# Maximum atomic spin moment, density of states near the Fermi level, degree of spin polarisation near the Fermi level and Fermi velocity in crystals that contain nickel

Below are 12 crystals that contain nickel. For each, the maximum atomic spin moment, density of states near the Fermi level, degree of spin polarisation near the Fermi level and Fermi velocity are given. The values come from r2SCAN calculations in VASP 6.6.1. Structures: relaxed first with PBEsol, a separate method.

| crystal | max. spin moment of an atom (μB) | DOS within 0.2 eV of the Fermi level (states/eV per atom) | degree of spin polarisation (%) | mean Fermi velocity (×10⁵ m/s) |
|---|---|---|---|---|
| Ni3Pd (Fm-3m) | 0.759 | 1.018 | 71.24 | 3.63 |
| Ni3Pd (Imm2) | 0.813 | 1.161 | 76.26 | 2.56 |
| CoNi (WC type) | 1.899 | 0.918 | 71.95 | 3.57 |
| CoNi3 (I4/mmm) | 1.918 | 1.149 | 76.78 | 2.83 |
| Co2NiIr (P3m1) | 1.936 | 0.858 | 47.62 | 3.29 |
| Co2NiRh (P4/mmm) | 2.029 | 0.856 | 58.11 | 3.65 |
| CoNiPt (Imm2) | 2.045 | 0.753 | 61.68 | 3.80 |
| CoNiPtRu (Pmmm) | 2.141 | 0.573 | 17.74 | 4.18 |
| CoNiPdPt (Pmmm) | 2.222 | 0.941 | 69.81 | 3.52 |
| FeNiSbI (P3m1) | 2.286 | 0.897 | 49.11 | 2.77 |
| FeNiPd (Imm2) | 3.166 | 0.577 | 56.11 | 4.46 |
| MnNiO2 (P4/mmm) | 4.377 | 0.389 | 26.34 | 2.78 |

As a rule, the density of states near the Fermi level is higher where the degree of spin polarisation near the Fermi level is higher. The rule is not strict. Compare CoNiPt and FeNiSbI. The degree of spin polarisation near the Fermi level of CoNiPt is higher: 61.68 % against 49.11 %. But its density of states near the Fermi level is lower: 0.753 states/eV per atom against 0.897 states/eV per atom. The tendency also fails for FeNiPd compared with Co2NiIr. FeNiPd has the higher degree of spin polarisation near the Fermi level (56.11 % against 47.62 %). Its density of states near the Fermi level is nevertheless lower (0.577 states/eV per atom against 0.858 states/eV per atom). Of the crystals listed, 4 contain palladium. Mean degree of spin polarisation near the Fermi level: 68.36 %. Mean for the remainder: 51.17 %. The degree of spin polarisation near the Fermi level is highest for CoNi3, 76.78 %, and lowest for CoNiPtRu, 17.74 %.